Data on mean nearest-neighbour distance, longitudinal speed of sound and Debye temperature for crystals that contain germanium

Listed below are 11 crystals that contain germanium with their mean nearest-neighbour distance, longitudinal speed of sound and Debye temperature, as obtained from MACE-MPA-0 calculations in MACE 0.3.16.

```
crystal             structure  mean nearest-neighbour distance (Å)  longitudinal speed of sound (km/s)  elastic Debye temperature (K)
SiGe2Sn                  Pmm2                                2.494                               4.579                         274.68
Al3Pd3PtGe                 R3                                2.594                               4.775                         330.02
Ge2PNO                     Cc                                1.927                               4.789                         357.86
Ti3NiPt2Ge3             I-4m2                                2.530                               5.053                         321.46
Co3Pd3Si2Ge               P-6                                2.376                               5.484                         396.72
Co4SiGe3                   R3                                2.352                               6.005                         477.27
Zn3Si2GeP6                 C2                                2.318                               6.105                         400.33
ZrGeO3       cubic perovskite                                2.250                               6.526                         393.60
HfGeSn2O8                Pmmm                                2.025                               6.587                         521.36
WMoSi2Ge2              P4/mmm                                2.639                               6.660                         550.78
HfSi2GeO8                Immm                                1.838                               8.197                         734.94
```

- The highest longitudinal speed of sound in the table belongs to HfSi2GeO8 (8.197 km/s), the lowest longitudinal speed of sound to SiGe2Sn (4.579 km/s).
- Where the Debye temperature is higher, the longitudinal speed of sound is mostly higher as well.
- Against the trend, Co4SiGe3, although its Debye temperature (477.27 K) is higher than that of ZrGeO3 (393.60 K), has a longitudinal speed of sound of 6.005 km/s, which is lower than the 6.526 km/s of ZrGeO3.
- Splitting the table into the 4 crystals that contain oxygen and the rest gives a mean longitudinal speed of sound of 6.525 km/s for the first group and 5.523 km/s for the second.